Point defects in crystals that contain indium: change in volume per atom and distance to the site's neighbours

Using the unnamed code with HSE06, we calculated the change in volume per atom and distance to the site's neighbours for 19 point defects in crystals that contain indium. The table shows what came out.

```
crystal      crystal structure                      defect  change in volume (%)  mean distance to neighbours (Å)
Na3InP2O8                 C2/m  Si-doped, cell of 56 atoms                  0.68                           1.6271
NbInO4                    P2/c  Ge-doped, cell of 24 atoms                 −2.39                           2.0465
InN                   wurtzite   Y-doped, cell of 48 atoms                  0.67                           2.2345
Sc3InN2               P6_3/mmc   C-doped, cell of 36 atoms                  0.95                           2.2530
InCuSiSe4                  I-4  Al-doped, cell of 35 atoms                  0.07                           2.3886
InHgPSe                    R3m                    7.69% Ga                 −0.98                           2.4263
Zr2InN                P6_3/mmc   P-doped, cell of 32 atoms                  2.96                           2.4323
InCdAgSe3                   Cm  Al-doped, cell of 36 atoms                 −0.43                           2.4356
InCuSe2                  I-42d  Ta-doped, cell of 32 atoms                 −0.37                           2.5223
Al6InSb7                   R3m                    14.3% Si                 −3.21                           2.5432
Ga2In5As5P2                R3m  Cd-doped, cell of 56 atoms                 −0.05                           2.5753
In2Pt             antifluorite  Ga-doped, cell of 24 atoms                 −1.17                           2.6864
In3CuAs2Te2              P-4m2  Hg-doped, cell of 32 atoms                  3.05                           2.8221
InSb               zinc blende  Se-doped, cell of 32 atoms                  1.33                           2.8599
Nb3In                    Pm-3n  Al-doped, cell of 32 atoms                 −0.75                           2.8697
Ti2In5                  P4/mbm  Nb-doped, cell of 28 atoms                 −0.02                           3.0123
ScInCu                P6_3/mmc   Y-doped, cell of 36 atoms                  1.32                           3.1657
In                      I4/mmm  As-doped, cell of 32 atoms                 −0.85                           3.2816
MgIn7                    Fm-3m  Al-doped, cell of 32 atoms                 −0.15                           3.2935
```

In this table the distance to the site's neighbours and the change in volume per atom are not related in any clear way. InHgPSe with 7.69% Ga and P-doped Zr2InN have nearly the same distance to the site's neighbours (2.4263 Å and 2.4323 Å) but clearly different changes in volume per atom: −0.98 % and 2.96 %.